Listed are 14 crystals of four elements together with their densities of states at the Fermi level. The values were calculated in the unnamed plane-wave code with r2SCAN. The calculations start from structures that had already been relaxed at the PBE level. The column giving the mean atomic mass follows from the formula and therefore carries no computational uncertainty.

| crystal | DOS at the Fermi level (states/eV per atom) | mean atomic mass (u) |
|---|---|---|
| InGeBiSe4 (I-4m2) | 0.168 | 102 |
| GaGeBiSe4 (I-4m2) | 0.217 | 95 |
| GaInGeSe4 (I-4m2) | 0.268 | 82 |
| ZnAlCuSb2 (Pmmm) | 0.404 | 80 |
| Al2GaCo2Pt (Cmmm) | 0.295 | 73 |
| Al2GaNi2Pt (Cmmm) | 0.362 | 73 |
| ScGaGeSe4 (I-4m2) | 0.238 | 72 |
| TiAlBi2O6 (P4/mmm) | 0.313 | 59 |
| Ba2TiRuO6 (P4/mmm) | 0.133 | 52 |
| RbYMo2O6 (P4/mmm) | 0.372 | 46 |
| Sr2ZrNbO6 (P4/mmm) | 0.264 | 46 |
| Sr2ZrVO6 (P4/mmm) | 0.200 | 41 |
| Y2TiAlO6 (P4/mmm) | 0.329 | 35 |
| Sc2TiAlO6 (P4/mmm) | 0.332 | 26 |

The highest density of states at the Fermi level in the table belongs to ZnAlCuSb2 (0.404 states/eV per atom), the lowest to Ba2TiRuO6 (0.133 states/eV per atom). For this set of crystals, knowing the density of states at the Fermi level gives little indication of the mean atomic mass. Of the crystals listed, 6 contain aluminium. Their density of states at the Fermi level averages 0.339 states/eV per atom, while the remaining crystals average 0.233 states/eV per atom.